### Results for crystals of space group P6_3/mmc: density and volume per atom

Calculations with PBEsol, carried out in VASP 6.6.1, gave the density and volume per atom of 17 crystals of space group P6_3/mmc shown in the table. The mean atomic mass column was determined from the composition alone and did not depend on the calculations.

| crystal | mean atomic mass (u) | density (g/cm³) | volume per atom (Å³) |
|---|---|---|---|
| TiMnN2 | 32.70 | 6.2 | 8.70 |
| ZnReN2 | 69.90 | 11.0 | 10.51 |
| NbCo2 | 70.26 | 9.6 | 12.20 |
| GaMo2C | 68.41 | 8.7 | 13.04 |
| GaBiO3 | 65.34 | 8.1 | 13.45 |
| NiSiGe | 53.14 | 6.4 | 13.71 |
| Nb2Al3Pt | 76.97 | 8.3 | 15.39 |
| ZnAg3 | 97.25 | 10.1 | 15.94 |
| AgF | 63.43 | 6.0 | 17.47 |
| MnAs | 64.93 | 5.8 | 18.73 |
| AlTlS2 | 73.87 | 6.1 | 20.16 |
| SrClF | 47.36 | 3.9 | 20.24 |
| DyMg2 | 70.37 | 4.6 | 25.32 |
| SiSb | 74.92 | 4.7 | 26.19 |
| Ba3BiN | 127.00 | 6.5 | 32.67 |
| CsBr | 106.41 | 3.1 | 57.74 |
| Cs3AuTe | 144.66 | 4.0 | 60.57 |

When the crystals were compared pairwise, the one with the larger volume per atom usually had the lower density. For ZnAg3 and TiMnN2, the relation was reversed: ZnAg3 had the larger volume per atom (15.94 Å³, compared with 8.70 Å³), yet its density (10.1 g/cm³) was higher than that of TiMnN2 (6.2 g/cm³). Although ZnAg3 has the larger volume per atom, it is the denser of the two because its atoms are heavier on average, with a mean atomic mass of 97.25 u against 32.70 u for TiMnN2. With 11.0 g/cm³, ZnReN2 showed the highest density of all entries. At the other end, the density of CsBr was 3.1 g/cm³.